# Outward shift of the neighbours and defect formation energy for a set of point defects in crystals that contain nitrogen

Below you will find 15 point defects in crystals that contain nitrogen with their outward shift of the neighbours and defect formation energy, all of them computed with PET-OMat-S in UPET.

```
crystal     crystal structure                                                                                              defect  mean outward shift of neighbours (Å)  defect formation energy (eV)
GaAlN2                  P-4m2                                                                        Al vacancy, cell of 31 atoms                                  0.50                          8.21
AlGa3In2N6                 Pm                                                          Ga vacancy (site 2 of 3), cell of 23 atoms                                  0.24                          6.47
CaCN2                    R-3m                              Ca vacancy, −0.5% biaxial strain in the (0001) plane, cell of 31 atoms                                  0.24                          7.29
Sc2AlN3                 P-3m1                                                          Sc vacancy (site 3 of 3), cell of 47 atoms                                  0.11                          9.05
Si5GeN8                    Pm                                                   Ge-on-Si antisite (site 4 of 5), cell of 28 atoms                                  0.08                          2.50
VMoN2                P6_3/mmc                                                                         V vacancy, cell of 31 atoms                                  0.07                          4.00
TaMoN2               P6_3/mmc                                                                        Ta vacancy, cell of 31 atoms                                  0.07                          2.92
ZrHf5N6                 P-62m                                                                         N vacancy, cell of 35 atoms                                  0.02                          3.45
YSc2InN4                I-4m2  N vacancy (next to 2 In, 3 Sc and 1 Y), −0.75% biaxial strain in the (001) plane, cell of 39 atoms                                  0.02                          1.74
TaNbN                    P3m1                                                                        Nb vacancy, cell of 26 atoms                                  0.01                          2.16
GaAl3N4                    Pm                                                           N vacancy (site 1 of 4), cell of 31 atoms                                 -0.03                          4.13
Si3Ge3N8                   Pm                                                   Si-on-Ge antisite (site 2 of 3), cell of 28 atoms                                 -0.08                         -2.49
AlGaIn2N4                  Cm                                                   Al-on-In antisite (site 1 of 2), cell of 32 atoms                                 -0.19                         -2.71
B2AsN                      Pm                                                          As vacancy (site 1 of 3), cell of 23 atoms                                 -0.21                          2.24
AlBN2                      Cm                                                    B-on-Al antisite (4-fold site), cell of 32 atoms                                 -0.24                          1.26
```

As a rule, a higher defect formation energy goes with a larger outward shift of the neighbours in this table, with some exceptions. This does not hold for the N vacancy in GaAl3N4 and the Ge-on-Si antisite in Si5GeN8. Although the N vacancy in GaAl3N4 has a higher defect formation energy, 4.13 eV against 2.50 eV, its outward shift of the neighbours of -0.03 Å is smaller than the 0.08 Å of the Ge-on-Si antisite in Si5GeN8. The lowest defect formation energy belongs to the Al-on-In antisite in AlGaIn2N4, at -2.71 eV. The highest belongs to the Sc vacancy in Sc2AlN3, at 9.05 eV. The defect energies assume neutral defects, with atoms exchanged with the pure elements.